We calculated the Fermi velocity, mean nearest-neighbour distance and density of 8 crystals of space group P4/mmm with PBEsol. The runs were done in VASP 6.6.1. The table below collects the results.

\begin{tabular}{lrrr}
\hline
crystal & mean Fermi velocity (×10⁵ m/s) & mean nearest-neighbour distance (Å) & density (g/cm³) \\
\hline
Ta3W & 5.731 & 2.7952 & 17.653 \\
TaVIr2 & 4.314 & 2.6587 & 17.615 \\
Mg2CoAg & 4.189 & 2.6661 & 5.803 \\
NbRuMo2 & 3.830 & 2.7115 & 10.440 \\
TaAu3 & 6.727 & 2.8564 & 18.864 \\
Hf2MnNi & 3.571 & 2.6930 & 12.837 \\
NbAlIr2 & 6.665 & 2.6345 & 14.469 \\
TaCoRu2 & 3.964 & 2.6675 & 13.642 \\
\hline
\end{tabular}

- The density reaches its maximum of 18.864 g/cm³ for TaAu3. Its minimum, 5.803 g/cm³, belongs to Mg2CoAg.
- A higher Fermi velocity usually goes with a higher density in this set.
- An exception appears for Mg2CoAg and Hf2MnNi. Their Fermi velocities are 4.189 ×10⁵ m/s and 3.571 ×10⁵ m/s, so the Fermi velocity of Mg2CoAg is higher. Their densities are 5.803 g/cm³ and 12.837 g/cm³, so the density of Mg2CoAg is lower.
- We separate the 4 crystals that contain tantalum from the rest. Their mean density is 16.944 g/cm³, against 10.887 g/cm³ for the others.